# Mean nearest-neighbour distance and density, crystals that contain cobalt

Mean nearest-neighbour distance and density of 11 crystals that contain cobalt, from MACE-MPA-0 calculations in MACE. Mean atomic mass: from the formula, not from the calculations.

| crystal | mean nearest-neighbour distance (Å) | mean atomic mass (u) | density (g/cm³) |
|---|---|---|---|
| Li2TiCoO4 (Cm) | 2.00 | 23 | 4.157 |
| Mg4CoNi (C222) | 2.65 | 36 | 3.436 |
| Al4CoCu (P4/mmm) | 2.46 | 38 | 4.118 |
| Co2SiGe (C2/m) | 2.34 | 55 | 7.182 |
| CsCoCuS2 (I-4m2) | 2.57 | 64 | 4.915 |
| CrAlCoSb (P2_1) | 2.52 | 65 | 7.271 |
| InCoNiCu (F-43m) | 2.60 | 74 | 9.098 |
| CoNiPd (I4mm) | 2.52 | 75 | 9.858 |
| CoAuAs2S2 (P2_1) | 2.36 | 78 | 7.665 |
| Co3Ir (P3m1) | 2.50 | 92 | 12.648 |
| Co5W2Mo (Cmmm) | 2.55 | 95 | 12.752 |

Co5W2Mo tops the table in density with 12.752 g/cm³, and Mg4CoNi comes last with 3.436 g/cm³. Where mean atomic mass is higher, density is mostly higher as well. Mg4CoNi and Li2TiCoO4 go against this. Mg4CoNi has the higher mean atomic mass (36 u against 23 u) but a lower density (3.436 g/cm³ against 4.157 g/cm³). Density is mean atomic mass over volume per atom. Each atom of Mg4CoNi occupies 17.30 Å³, while in Li2TiCoO4 it is only 9.22 Å³, so Mg4CoNi is less dense although its atoms are heavier.